Crystals that contain yttrium: mean nearest-neighbour distance, band gap and density

Calculated mean nearest-neighbour distance, band gap and density for 12 crystals that contain yttrium follow. Method: PBEsol, program: VASP.

\begin{tabular}{lrrrr}
\hline
crystal & structure & mean nearest-neighbour distance (Å) & band gap (eV) & density (g/cm³) \\
\hline
K2Y2SO3 & Pm & 2.45 & 2.684 & 3.804 \\
Y2ScAl3N6 & P3m1 & 2.00 & 2.373 & 4.012 \\
La2Y2Si3 & P-6m2 & 2.76 & 0.000 & 4.207 \\
Cs2Y2S3O & Pm & 2.69 & 1.816 & 4.447 \\
Y6ZnInC2 & P4/mmm & 2.62 & 0.000 & 5.382 \\
LaYS2 & P4/mmm & 2.82 & 0.000 & 5.383 \\
ErYV2O8 & I-4 & 1.83 & 0.639 & 5.818 \\
LaYAl2O6 & Pmma & 1.98 & 3.930 & 6.002 \\
YZnSn & Ima2 & 2.76 & 0.000 & 6.809 \\
YAlIn2N4 & R-3m & 2.26 & 1.475 & 6.972 \\
YSb2 & P6/mmm & 3.11 & 0.000 & 7.045 \\
Y2In3N5 & R-3m & 2.36 & 1.175 & 7.435 \\
\hline
\end{tabular}

Mean nearest-neighbour distance and band gap tend to move in opposite directions: where mean nearest-neighbour distance is larger, band gap is usually smaller. Compare K2Y2SO3 and ErYV2O8: mean nearest-neighbour distance is 2.45 Å and 1.83 Å, band gap is 2.684 eV and 0.639 eV. So K2Y2SO3 has the larger mean nearest-neighbour distance but the larger band gap. Mean nearest-neighbour distance is largest for YSb2, at 3.11 Å, and smallest for ErYV2O8, at 1.83 Å.

These calculations do not show whether every one of these crystals can be made. Some exist only on paper.